Calculated minimum optical phonon frequency, Young's modulus and bulk modulus across crystals of two elements

The table below lists the minimum optical phonon frequency, Young's modulus and bulk modulus of 14 crystals of two elements, all calculated with PET-OMat-S in UPET 0.3.1.

```
crystal  structure  min. optical phonon at Γ (cm⁻¹)  Young's modulus (GPa)  bulk modulus (GPa)
RuW7         P-4m2                               90                  289.3              278.23
NbW3          Cmmm                               93                  280.5              261.89
WMo3          Cmme                               52                  307.8              257.99
Nb2Mo3        C2/m                              149                  195.2              218.82
Co3C          R-3c                              120                  210.2              213.29
Co7Ir3        P3m1                               38                  281.0              196.38
Nb5V2         C2/m                              121                   47.2              168.53
Ni2Sn     P6_3/mmc                               34                  108.8              150.41
Co3Ag         Pmmn                               83                  126.0              146.91
CuAg          P3m1                               51                   82.2              108.23
MnCo7         Cmm2                              140                  214.6              100.04
Zn7Cu3          C2                               86                  116.0               99.02
Mn7Co         Pmmm                               60                  185.6               92.89
LaSm          R-3m                               33                   34.7               26.99
```

The highest bulk modulus in the table belongs to RuW7 (278.23 GPa). The lowest bulk modulus belongs to LaSm (26.99 GPa). There is a general tendency for the Young's modulus to be higher in crystals whose bulk modulus is higher. Counterexample: Nb5V2, bulk modulus 168.53 GPa, Young's modulus 47.2 GPa, against Mn7Co, bulk modulus 92.89 GPa, Young's modulus 185.6 GPa. The bulk modulus is higher for Nb5V2, the Young's modulus lower. A further exception is Ni2Sn compared with MnCo7. Its bulk modulus is higher, 150.41 GPa against 100.04 GPa, but its Young's modulus of 108.8 GPa is lower than the 214.6 GPa of MnCo7. Of the crystals listed, 3 contain tungsten. Their mean bulk modulus is 266.04 GPa, while the others have a mean of 138.32 GPa.